### Density, formation energy and mean nearest-neighbour distance of crystals that contain copper

The density, formation energy and mean nearest-neighbour distance of 9 crystals that contain copper are shown below. They were computed with GPAW at the PBE level.

```
crystal,structure,density (g/cm³),formation energy (eV/atom),mean nearest-neighbour distance (Å)
CuAgPd2,Heusler,10.5,-0.0148,2.7065
CoCu5Sn6,P-3m1,8.0,-0.0235,2.6121
TiAlCu,P3m1,5.1,-0.0748,2.6948
Cu6TeS5,P3m1,4.9,-0.1437,2.2819
CuS,P6_3/mmc,4.6,-0.2028,2.2145
Cu2Ag2BrCl3,Pmm2,5.4,-0.3162,2.6076
Al4CuIr,I422,6.5,-0.4133,2.5715
InCu3O2,R-3m,5.6,-0.4203,1.9784
NaLi2TiCuSe4,P-42m,3.4,-1.0453,2.5138
```

Crystals with a higher formation energy mostly have a larger mean nearest-neighbour distance as well. Compare Cu6TeS5 and Cu2Ag2BrCl3. The formation energy is -0.1437 eV/atom for Cu6TeS5 and -0.3162 eV/atom for Cu2Ag2BrCl3. The mean nearest-neighbour distance is 2.2819 Å for Cu6TeS5 and 2.6076 Å for Cu2Ag2BrCl3. So Cu6TeS5 has the higher formation energy but the smaller mean nearest-neighbour distance.